### Table of change in volume per atom and distance to the site's neighbours for point defects in crystals that contain phosphorus

UPET 0.3.1 calculations at the PET-OMAD-S+D3(BJ) level provide the change in volume per atom and distance to the site's neighbours listed here for 11 point defects in crystals that contain phosphorus.

```
crystal    crystal structure                                             defect  change in volume (%)  mean distance to neighbours (Å)
AlGa3P4                P-42m  8.33% Si, +2.4% biaxial strain in the (001) plane                 -0.47                            2.284
AlP              zinc blende                          S-doped, cell of 54 atoms                 -0.18                            2.411
Ga2InP3                I-4m2                                           6.67% Si                  0.51                            2.428
TaNb2P3                   C2                                           8.33% Mo                 -0.54                            2.464
TaNbP2                    Cm                                           16.7% Ti                 -0.32                            2.464
GaAlP2                  P3m1                                           5.56% Se                  0.63                            2.486
In3SbP2                 C222                                           12.5% Si                  0.61                            2.537
InB2P3                    R3                                             25% Sn                 11.22                            2.594
Al4Sb2AsP              P-42m                         Cd-doped, cell of 32 atoms                  0.88                            2.639
GaIn3SbP3               Pmm2                                           8.33% Sn                  0.23                            2.645
Al2GaInP4              P-4m2                                             25% Bi                 11.31                            2.658
```

Change in volume per atom ranges from -0.54 % for TaNb2P3 with 8.33% Mo to 11.31 % for Al2GaInP4 with 25% Bi. Change in volume per atom and distance to the site's neighbours tend to rise together here: a larger distance to the site's neighbours mostly comes with a larger change in volume per atom. Against the tendency, GaIn3SbP3 with 8.33% Sn has a larger distance to the site's neighbours than GaAlP2 with 5.56% Se (2.645 Å against 2.486 Å) and still a change in volume per atom that is smaller, 0.23 % against 0.63 %. Similarly, the distance to the site's neighbours of TaNb2P3 with 8.33% Mo (2.464 Å) is larger than that of S-doped AlP (2.411 Å), and yet the change in volume per atom of TaNb2P3 with 8.33% Mo, -0.54 %, is smaller than the -0.18 % of S-doped AlP. Averaged over the 5 crystals that contain indium, the change in volume per atom is 4.78 %. For the rest it is 0.00 %. With almost equal distance to the site's neighbours (2.645 Å for GaIn3SbP3 with 8.33% Sn, 2.658 Å for Al2GaInP4 with 25% Bi), the two still differ clearly in change in volume per atom: 0.23 % and 11.31 %.